## Density, volume per atom and transverse speed of sound of crystals that contain barium

For 9 crystals that contain barium, the density, volume per atom and transverse speed of sound were calculated with PET-MAD-S 1.6, using UPET 0.3.1, and the results are collected in the following table.

| crystal | structure | density (g/cm³) | volume per atom (Å³) | transverse speed of sound (km/s) |
|---|---|---|---|---|
| BaSrTi2O6 | Fm-3m | 5.602 | 12.35 | 4.519 |
| Ba2Sn2N3F3 | Cm | 6.124 | 16.57 | 2.671 |
| Ba2Cu2AsP | P-6m2 | 5.799 | 24.23 | 2.495 |
| BaHfNCl | R3m | 7.613 | 19.92 | 2.385 |
| BaHfBiAs | R3m | 8.289 | 30.03 | 2.142 |
| BaSO4 | Cmcm | 3.829 | 16.87 | 2.045 |
| Ba2MgWSe6 | Fm-3m | 5.987 | 26.53 | 2.045 |
| Ba4ClF7 | Pm | 4.831 | 20.56 | 1.423 |
| RbBaI3 | Pnma | 4.244 | 47.23 | 1.196 |

As the transverse speed of sound increases, the volume per atom mostly decreases. An exception is Ba2Cu2AsP. Its transverse speed of sound of 2.495 km/s exceeds the 2.045 km/s of BaSO4, but its volume per atom, 24.23 Å³, is larger than that of BaSO4, 16.87 Å³. Comparing BaHfBiAs with Ba4ClF7 yields one more exception: the transverse speed of sound is higher for BaHfBiAs (2.142 km/s) than for Ba4ClF7 (1.423 km/s), but the volume per atom of BaHfBiAs (30.03 Å³) is larger than that of Ba4ClF7 (20.56 Å³).